**Calculated volume per atom, formation energy and lattice parameter b for crystals of space group C222 that contain oxygen**

I ran PBE+U calculations in VASP for 15 crystals of space group C222 that contain oxygen and collected their volume per atom, formation energy and lattice parameter b in the table below. The mean atomic mass needs no calculation beyond the formula itself. These calculations do not tell me whether all of these crystals can be made. Some of them exist only on paper.

\begin{tabular}{lrrrr}
\hline
crystal & mean atomic mass (u) & volume per atom (Å³) & formation energy (eV/atom) & b (Å) \\
\hline
CrTlSi2O6 & 41 & 16.00 & -2.384 & 10.28 \\
Zn3CrFe8O16 & 34 & 11.20 & -1.740 & 8.62 \\
CrCuSi2O6 & 27 & 14.64 & -2.435 & 10.29 \\
Mg3Fe9O16 & 30 & 11.17 & -2.001 & 8.57 \\
Lu3YV4O16 & 45 & 13.23 & -3.213 & 10.04 \\
NaNiSi2O6 & 23 & 14.53 & -2.414 & 9.50 \\
Mn7Fe4CuO16 & 33 & 11.43 & -1.839 & 8.93 \\
Ba2SrV6O18 & 35 & 16.17 & -2.694 & 12.84 \\
Er3YV4O16 & 44 & 13.54 & -3.215 & 10.13 \\
La3YV4O16 & 40 & 15.14 & -3.218 & 10.51 \\
TlFeSi2O6 & 41 & 15.95 & -2.329 & 9.88 \\
Mn7Cr4NiO16 & 32 & 11.35 & -2.102 & 8.93 \\
Fe3CoSb8O16 & 52 & 16.49 & -1.689 & 12.37 \\
Mn9CuAg2O16 & 37 & 11.82 & -1.692 & 9.30 \\
Lu3ScV4O16 & 43 & 12.84 & -3.170 & 9.92 \\
\hline
\end{tabular}

Of all entries, Ba2SrV6O18 comes out with the largest lattice parameter b (12.84 Å). The smallest lattice parameter b is that of Mg3Fe9O16, at 8.57 Å. Sorting by lattice parameter b roughly sorts by volume per atom too, since larger lattice parameters b tend to come with larger volumes per atom. One pair that does not fit is Er3YV4O16 (lattice parameter b 10.13 Å, volume per atom 13.54 Å³) and TlFeSi2O6 (lattice parameter b 9.88 Å, volume per atom 15.95 Å³). The lattice parameter b of Er3YV4O16 is larger, and still its volume per atom is smaller. Among the entries, 3 crystals contain manganese. Their mean lattice parameter b is 9.05 Å, while the others average 10.25 Å. The lattice parameter b is almost equal for Lu3YV4O16 and TlFeSi2O6, 10.04 Å against 9.88 Å, yet the volume per atom differs clearly, 13.23 Å³ against 15.95 Å³.